I ran r2SCAN+D3(BJ) calculations in VASP for 11 crystals of space group P4/mmm, and the table below gives the densities of states near the Fermi level that came out of them. I should add that the structures used here had already been relaxed with PBE. Unlike the other columns, the mean atomic mass was not calculated but simply taken from the formula.

| crystal | DOS within 0.2 eV of the Fermi level (states/eV per atom) | mean atomic mass (u) |
|---|---|---|
| LiCuH2 | 0.050 | 18.1 |
| Li2Mg3As2S | 0.169 | 33.6 |
| Li2Mg3As2Se | 0.180 | 39.5 |
| BaMg4Si3 | 0.109 | 39.9 |
| Ca2CuSbO4 | 0.216 | 41.2 |
| BaAl4Si3 | 0.353 | 41.2 |
| Li2Mg3As2Te | 0.236 | 45.5 |
| Ca2CuBiO4 | 0.197 | 52.1 |
| BaIn4Si3 | 0.421 | 85.1 |
| InTlSeS | 0.473 | 107.6 |
| InAg6Sn | 0.266 | 110.1 |

Of all the crystals in the table, InTlSeS has the highest density of states near the Fermi level, at 0.473 states/eV per atom, while LiCuH2 has the lowest, at 0.050 states/eV per atom. The density of states near the Fermi level and the mean atomic mass broadly go together here, so that a higher density of states near the Fermi level usually comes with a higher mean atomic mass.

BaAl4Si3 and Ca2CuBiO4 go against the trend. With a density of states near the Fermi level of 0.353 states/eV per atom, BaAl4Si3 lies above Ca2CuBiO4 at 0.197 states/eV per atom, while its mean atomic mass is lower, at 41.2 u against 52.1 u. The same happens with BaIn4Si3 and InAg6Sn. At 0.421 states/eV per atom, BaIn4Si3 has a higher density of states near the Fermi level than InAg6Sn (0.266 states/eV per atom), but its mean atomic mass (85.1 u) is still lower than that of InAg6Sn (110.1 u). If you separate out the 3 crystals that contain indium, their mean density of states near the Fermi level is 0.387 states/eV per atom, against 0.189 states/eV per atom for the remaining ones. With each step down the group for the one element that changes, the density of states near the Fermi level increases, as the series Li2Mg3As2S 0.169 states/eV per atom, Li2Mg3As2Se 0.180 states/eV per atom, Li2Mg3As2Te 0.236 states/eV per atom shows.